The table below lists the defect formation energy and gap between filled and empty levels of 6 point defects in crystals that contain tungsten, calculated with LDA in VASP.

```
crystal   crystal structure                                                  defect  defect formation energy (eV)  gap between filled and empty levels (eV)
Ba2CaWO6               I4/m                       Li interstitial, cell of 31 atoms                           0.8                                     0.000
WMo2Si6                C222                            Mo vacancy, cell of 35 atoms                           3.0                                     0.000
Cs4WSeO6                 P3              Cs vacancy (site 4 of 4), cell of 35 atoms                           3.3                                     0.000
WO3                 P-42_1m                        O interstitial, cell of 33 atoms                           3.3                                     0.099
W2MoS6                    –  W-on-S antisite (next to 3 W), sheet, cell of 27 atoms                           7.2                                     0.050
WS2                       –                      W vacancy, sheet, cell of 35 atoms                           7.2                                     0.178
```

As a rule, the gap between filled and empty levels tends to be larger where the defect formation energy is higher. Against the tendency, the gap between filled and empty levels of the W-on-S antisite in W2MoS6 is smaller than that of the O interstitial in WO3 (0.050 eV against 0.099 eV), even though the W-on-S antisite in W2MoS6 has the higher defect formation energy (7.2 eV against 3.3 eV).